## Crystals of space group P-6m2 that contain carbon compared by density of states near the Fermi level, lattice parameter a and formation energy

Below are calculated values of density of states near the Fermi level, lattice parameter a and formation energy for 6 crystals of space group P-6m2 that contain carbon. The calculations used r2SCAN+rVV10 in VASP 6.6.1.

<table>
<tr><th>crystal</th><th>DOS within 0.2 eV of the Fermi level (states/eV per atom)</th><th>a (Å)</th><th>formation energy (eV/atom)</th></tr>
<tr><td>TiSiC2</td><td>0.09</td><td>3.305</td><td>0.18</td></tr>
<tr><td>HfSiC2</td><td>0.16</td><td>3.481</td><td>0.34</td></tr>
<tr><td>GeSn2C</td><td>0.59</td><td>4.478</td><td>1.23</td></tr>
<tr><td>SiGe2C</td><td>0.18</td><td>3.654</td><td>1.26</td></tr>
<tr><td>SiSn2C</td><td>0.36</td><td>4.024</td><td>1.40</td></tr>
<tr><td>SiPb2C</td><td>0.53</td><td>4.170</td><td>1.69</td></tr>
</table>

In this table, a crystal that comes before another in density of states near the Fermi level also comes before it in lattice parameter a, in every case.